I calculated the volume per atom and lattice thermal conductivity at 300 K of 16 crystals that contain oxygen with PET-OMat-S+D3(BJ), using UPET 0.3.1, and collect the results in the table below. Unlike the other columns, the mean atomic mass is not a result of the calculations but is fixed by the formula.

```
crystal            volume per atom (Å³)  mean atomic mass (u)  lattice thermal conductivity at 300 K (W/(m K))
B6O (R-3m)                          7.3                    12                                            229.7
SiO2 (rutile)                       7.9                    20                                             79.8
Al2O3 (R-3c)                        8.6                    20                                             34.4
SiGeO4 (Pmn2_1)                     8.7                    27                                             31.6
MgO (rock salt)                     9.3                    20                                             53.2
TiGeO4 (I4_1/a)                     9.6                    31                                              4.8
HfGeO4 (I4_1/a)                    10.4                    53                                             10.5
AlGaO3 (R3m)                       10.5                    29                                              8.3
ZrGeO4 (I4_1/a)                    10.6                    38                                             11.2
HfSiO4 (I4_1/amd)                  10.8                    45                                             18.3
TiO2 (I4_1/amd)                    11.5                    27                                              8.8
NbAlO4 (I-4m2)                     11.7                    31                                             12.0
Zn3CdO4 (Pmm2)                     13.1                    47                                             15.9
LaScO3 (P-6m2)                     18.6                    46                                              8.7
LaLuO3 (P-6m2)                     19.7                    72                                              9.4
Rb2HgO2 (I4/mmm)                   24.7                    81                                              1.6
```

The lattice thermal conductivity at 300 K and the volume per atom broadly run against each other in this table. A higher lattice thermal conductivity at 300 K usually comes with a smaller volume per atom. I find a departure from this tendency in Zn3CdO4 and TiGeO4. The lattice thermal conductivity at 300 K is 15.9 W/(m K) for Zn3CdO4 and 4.8 W/(m K) for TiGeO4, so it is higher for Zn3CdO4, yet the volume per atom of Zn3CdO4, 13.1 Å³, is larger than the 9.6 Å³ of TiGeO4. The comparison of NbAlO4 with AlGaO3 runs against the tendency too: the lattice thermal conductivity at 300 K is higher for NbAlO4 (12.0 W/(m K)) than for AlGaO3 (8.3 W/(m K)), but the volume per atom of NbAlO4 (11.7 Å³) is larger than the 10.5 Å³ I calculate for AlGaO3. With lattice thermal conductivities at 300 K of 8.8 W/(m K) and 8.7 W/(m K), TiO2 and LaScO3 are almost alike in this respect. Their volumes per atom, however, are distinctly different: 11.5 Å³ and 18.6 Å³.